Each row gives the calculated density of states near the Fermi level, c-axis Drude plasma energy, formation energy and basal-plane product of resistivity and mean free path of one of 6 crystals of space group P3m1 (PBEsol, Quantum ESPRESSO 7.5).

```
crystal	DOS within 0.2 eV of the Fermi level (states/eV per atom)	c-axis Drude plasma energy (eV)	formation energy (eV/atom)	basal-plane product of resistivity and mean free path (×10⁻¹⁶ Ω m²)
AlNiCu	0.54	6.85	-0.138	8.940
ZrHf2CN2	0.27	6.49	-1.673	8.678
NiCuSn	0.56	6.28	0.247	8.047
Al3CuIr	0.20	4.06	-0.575	13.877
HfMoSi	0.52	3.56	-0.120	11.037
HfWC	0.35	1.65	-0.463	53.482
```

NiCuSn has the highest formation energy in the table, 0.247 eV/atom, and ZrHf2CN2 the lowest, −1.673 eV/atom. Crystals with a higher formation energy mostly have a higher density of states near the Fermi level as well. Al3CuIr goes against this: its formation energy is higher than that of ZrHf2CN2 (−0.575 eV/atom against −1.673 eV/atom), yet its density of states near the Fermi level is lower (0.20 states/eV per atom against 0.27 states/eV per atom). Mean formation energy: −0.155 eV/atom for the 3 crystals that contain copper, −0.752 eV/atom for the rest.